## Results for crystals of space group I4/mmm: entropy at 298 K, Young's modulus and density of states near the Fermi level

For 12 crystals of space group I4/mmm, the entropy at 298 K, Young's modulus and density of states near the Fermi level were calculated with PBEsol, using VASP, and are summarised in the table.

| crystal | entropy at 298 K (J/(K·mol of atoms)) | Young's modulus (GPa) | DOS within 0.2 eV of the Fermi level (states/eV per atom) |
|---|---|---|---|
| Ba2Hg | 59.2 | 26.7 | 0.97 |
| SrCd2Si2 | 38.4 | 73.5 | 0.31 |
| BaPd2P2 | 38.2 | 134.2 | 0.40 |
| YRu2Ge2 | 32.4 | 163.1 | 0.56 |
| SrCu2Si2 | 30.9 | 150.5 | 0.32 |
| LuOs2Si2 | 30.3 | 221.6 | 0.58 |
| SrRu2P2 | 28.3 | 147.5 | 0.33 |
| ScCu2Si2 | 26.5 | 184.4 | 0.23 |
| Ni2Si | 24.8 | 135.4 | 0.41 |
| WSi2 | 21.5 | 465.9 | 0.08 |
| Hf2TiN3 | 20.2 | 432.1 | 0.33 |
| YCo2B2 | 19.4 | 277.0 | 0.33 |

The entropy at 298 K and the Young's modulus tend to move in opposite directions, a higher entropy at 298 K usually being accompanied by a lower Young's modulus. One departure from this is found for YRu2Ge2 compared with Ni2Si. The entropy at 298 K is higher for YRu2Ge2 (32.4 J/(K·mol of atoms) against 24.8 J/(K·mol of atoms)), but the Young's modulus is higher (163.1 GPa against 135.4 GPa). At the ends of the range of the Young's modulus stand WSi2 (465.9 GPa) and Ba2Hg (26.7 GPa).